Data set of films that contain oxygen: electron affinity and band gap

Each row of the table is one of 8 films that contain oxygen, and the columns give its electron affinity and band gap. The numbers were calculated in CP2K 2026.2 with PBEsol. The structures used here are not relaxed with the same method. They were relaxed earlier with PBE.

| crystal | crystal structure | film | electron affinity (eV) | band gap (eV) |
|---|---|---|---|---|
| ZrO2(100) | P4_2/nmc | 3.6 Å | 2.672 | 3.61 |
| AgIO4(110) | I-42m | 3.7 Å | 5.949 | 1.21 |
| Ce2ZrO6(10-10) | P-3m1 | 6.6 Å | 3.762 | 2.02 |
| Rb2O(10-11) | R-3m | 10.9 Å | 1.387 | 0.36 |
| Lu2O3(0001) | P-3m1 | 5.8 Å | 3.220 | 3.26 |
| SiGeO4(010) | Cc | 4.4 Å | 4.287 | 4.04 |
| HfGeO4(010) | Cmmm | 13.4 Å | 6.275 | 1.18 |
| In2O3(10-11) | R-3c | 6.9 Å | 6.483 | 1.55 |

The largest electron affinity here is that of In2O3(10-11), 6.483 eV, and the smallest is that of Rb2O(10-11), 1.387 eV. Sorting by band gap does not put the crystals in any recognisable order of electron affinity.